# Table of mean nearest-neighbour distance, density and band gap for crystals of space group Cm

The mean nearest-neighbour distance, density and band gap of 16 crystals of space group Cm were obtained from LDA calculations run in CP2K, and the results are tabulated here.

```
crystal       mean nearest-neighbour distance (Å)  density (g/cm³)  band gap (eV)
CdSnI3Br                                     2.92              5.5           1.59
Mg4I5Br3                                     2.79              4.5           3.44
Sb2As2Te5Se                                  2.73              6.5           0.00
GaIn3Sb2As2                                  2.58              5.8           0.00
In3AsP2                                      2.54              5.2           0.22
Ga3BiTe2Se4                                  2.52              6.2           0.00
Ga2InP3                                      2.37              4.5           1.01
Ga3AsP2                                      2.35              4.7           0.99
AlGaBSb3                                     2.34              5.6           0.00
InTlN2                                       2.17              8.9           0.00
AlGa2BP4                                     2.15              3.6           0.82
AlIn5AsPN4                                   2.14              6.1           0.00
ScAl4GaIn2N8                                 1.92              4.9           2.16
AlInO3                                       1.88              5.9           2.04
TiMoH                                        1.81              7.4           0.00
ScGa2BN4                                     1.76              5.0           2.20
```

- Where the density was higher, the band gap was usually smaller.
- The tendency did not hold for ScGa2BN4 and AlGa2BP4. ScGa2BN4 had a density of 5.0 g/cm³ and a band gap of 2.20 eV, while AlGa2BP4 had 3.6 g/cm³ and 0.82 eV, so the higher density came with the larger band gap.
- The density of CdSnI3Br, 5.5 g/cm³, was close to that of AlGaBSb3, 5.6 g/cm³. Their band gaps differed clearly, however: 1.59 eV against 0.00 eV.